The following table gives the calculated volume per atom and density of 7 crystals that contain gallium. The calculations were carried out with PET-OMat-S in UPET. The mean atomic mass given in the table is not a result of the calculations but follows directly from the formula.

| crystal | structure | volume per atom (Å³) | mean atomic mass (u) | density (g/cm³) |
|---|---|---|---|---|
| GaBi3Br3 | Pm-3m | 33.364 | 133.77 | 6.66 |
| Ga2In2AsP3 | Fmm2 | 24.282 | 67.12 | 4.59 |
| AlGaIn2P4 | Fmm2 | 23.450 | 56.28 | 3.99 |
| AlGa4As3N2 | R3m | 18.324 | 55.87 | 5.06 |
| AlGa3P2N2 | Cmm2 | 15.733 | 40.76 | 4.30 |
| Al2GaNi2 | P3m1 | 13.840 | 48.21 | 5.79 |
| YSc2GaN4 | I-4m2 | 12.129 | 38.07 | 5.21 |

The volume per atom ranges from 12.129 Å³ for YSc2GaN4 to 33.364 Å³ for GaBi3Br3. The mean atomic mass and the volume per atom are broadly related in the same sense, a higher mean atomic mass usually going with a larger volume per atom. An exception is provided by Al2GaNi2 and AlGa3P2N2. The mean atomic mass is higher for Al2GaNi2, at 48.21 u compared with 40.76 u, yet the volume per atom of Al2GaNi2 is smaller, at 13.840 Å³ compared with 15.733 Å³. A mean volume per atom of 15.395 Å³ is obtained for the 3 crystals that contain nitrogen, as compared with 23.734 Å³ for the others.